# Calculated maximum shift of a host atom and defect formation energy of hydrogen interstitials

For 11 hydrogen interstitials, the maximum shift of a host atom and defect formation energy were calculated with PET-OMat-S using UPET, and the results are collected in the following table.

| crystal | crystal structure | defect | max. shift of a host atom (Å) | defect formation energy (eV) |
|---|---|---|---|---|
| TaMoN2 | P-3m1 | H interstitial, cell of 33 atoms | 0.160 | 1.79 |
| MgZn2O3 | P2/m | H interstitial, cell of 49 atoms | 0.284 | 1.59 |
| MgZnCdO3 | Cm | H interstitial, +1% biaxial strain in the (11-20) plane, cell of 25 atoms | 0.284 | 1.22 |
| AlGaIn4P6 | Pm | H interstitial, cell of 25 atoms | 0.524 | 1.08 |
| GaCu3 | P6_3/mmc | H interstitial, cell of 25 atoms | 0.158 | 0.80 |
| TiGa3 | I4/mmm | H interstitial, cell of 37 atoms | 0.103 | 0.57 |
| SiGe5N8 | I-4 | H interstitial, cell of 29 atoms | 0.114 | 0.36 |
| HfTiSi2 | Pmc2_1 | H interstitial, cell of 33 atoms | 0.069 | 0.19 |
| Ni | R-3m | H interstitial, +1.6% biaxial strain in the (111) plane, cell of 28 atoms | 0.034 | 0.01 |
| Hf5Si3 | P6_3/mcm | H interstitial, cell of 33 atoms | 0.016 | -0.59 |
| Ti3Al | P6_3/mmc | H interstitial, cell of 25 atoms | 0.018 | -0.69 |

Among all entries, the largest maximum shift of a host atom is found for the H interstitial in AlGaIn4P6 and the smallest maximum shift of a host atom for the H interstitial in Hf5Si3, with values of 0.524 Å and 0.016 Å respectively. Sorting the crystals by defect formation energy reveals a general tendency for the maximum shift of a host atom to be larger where the defect formation energy is higher. Comparing the H interstitial in TaMoN2 with the H interstitial in AlGaIn4P6 shows a departure from the tendency: the H interstitial in TaMoN2 has the higher defect formation energy (1.79 eV versus 1.08 eV) but the smaller maximum shift of a host atom (0.160 Å versus 0.524 Å). Taking the 3 crystals that contain gallium as one group, their mean maximum shift of a host atom comes to 0.262 Å, against 0.122 Å for all other crystals in the table.